### Crystals of space group I4/mmm that contain aluminium: mean nearest-neighbour distance, density and lattice parameter c

Below are 10 crystals of space group I4/mmm that contain aluminium with their mean nearest-neighbour distance, density and lattice parameter c, all calculated with RPBE using SIESTA 5.4.2.

| crystal | mean nearest-neighbour distance (Å) | density (g/cm³) | c (Å) |
|---|---|---|---|
| Al2Co | 2.522 | 4.8 | 8.300 |
| Al2Ni | 2.560 | 4.6 | 8.012 |
| Al3Mo | 2.698 | 4.8 | 8.405 |
| Al3W | 2.720 | 7.2 | 8.290 |
| TaAl3 | 2.735 | 6.8 | 8.580 |
| LaAl4 | 2.771 | 3.8 | 11.327 |
| TiAl2W | 2.776 | 7.5 | 8.248 |
| SrAl4 | 2.821 | 2.9 | 11.292 |
| TiTaAl2 | 2.844 | 7.0 | 8.251 |
| BaAl4 | 2.883 | 3.4 | 11.344 |

Crystals with a higher density mostly have a smaller lattice parameter c. Compare Al3W and Al2Ni: Al3W has the higher density (7.2 g/cm³, 4.6 g/cm³), but the larger lattice parameter c (8.290 Å, 8.012 Å). The density ranges from 2.9 g/cm³ for SrAl4 to 7.5 g/cm³ for TiAl2W.